## Table of ionisation energy, minimum direct gap and electron affinity for films that contain sulfur

Listed below are the ionisation energy, minimum direct gap and electron affinity of 17 films that contain sulfur. The numbers come from calculations with PBE as the method and the unnamed code as the code.

| crystal | crystal structure | film | ionisation energy (eV) | minimum direct gap (eV) | electron affinity (eV) |
|---|---|---|---|---|---|
| BeS(110) | zinc blende | 8.6 Å | 6.5 | 3.2 | 3.82 |
| Nb2S5(100) | C2 | 11.7 Å | 6.3 | 0.8 | 5.59 |
| MgZn4S5(11-20) | – | 8 Å, S at the surface | 6.2 | 2.6 | 3.53 |
| ZnS(110) | zinc blende | 3.9 Å | 6.1 | 2.8 | 3.32 |
| Cd4SeS3(11-20) | P3m1 | 4.2 Å | 6.1 | 2.3 | 3.81 |
| Ag2S(010) | Cmcm | 7.4 Å | 5.6 | 1.9 | 3.79 |
| ZnBe3TeSe2S(010) | Cm | 3.8 Å | 5.5 | 2.0 | 3.75 |
| Mg2Zn8S5O5(11-20) | – | 8 Å, O at the surface | 5.5 | 1.7 | 3.77 |
| Li2S(110) | antifluorite | 6.1 Å | 5.3 | 3.4 | 2.15 |
| CdPbTeS(11-20) | R3m | 4.3 Å | 5.3 | 2.3 | 3.11 |
| In4CdAs4S(11-20) | R3m | 4.3 Å | 5.2 | 1.5 | 3.65 |
| Cd3TeS2(11-20) | P-3m1 | 8.0 Å | 5.1 | 0.4 | 4.71 |
| Pb4SeS3(11-20) | R-3m | 4.3 Å | 4.8 | 1.8 | 3.09 |
| Ge2SnTe2S(010) | Cm | 6.3 Å | 4.8 | 0.8 | 4.20 |
| Pb7SeS6(100) | C2/m | 8.6 Å | 4.7 | 0.8 | 3.93 |
| Pb4TeSeS2(11-20) | R3m | 11.0 Å | 4.6 | 0.9 | 3.84 |
| PbS(001) | rock salt | 18.1 Å | 4.5 | 1.1 | 3.34 |

No crystal here exceeds Nb2S5(100) in electron affinity, which reaches 5.59 eV, and none falls below Li2S(110), which comes to 2.15 eV. Crystals with a larger minimum direct gap tend to have a smaller electron affinity.

Compare BeS(110) with Pb4SeS3(11-20): although BeS(110) has the larger minimum direct gap, 3.2 eV as opposed to 1.8 eV, its electron affinity (3.82 eV) is larger than that of Pb4SeS3(11-20) (3.09 eV). Likewise, the minimum direct gap of Cd4SeS3(11-20) is larger than that of PbS(001), with 2.3 eV against 1.1 eV, while the electron affinity of Cd4SeS3(11-20) is larger, at 3.81 eV against 3.34 eV.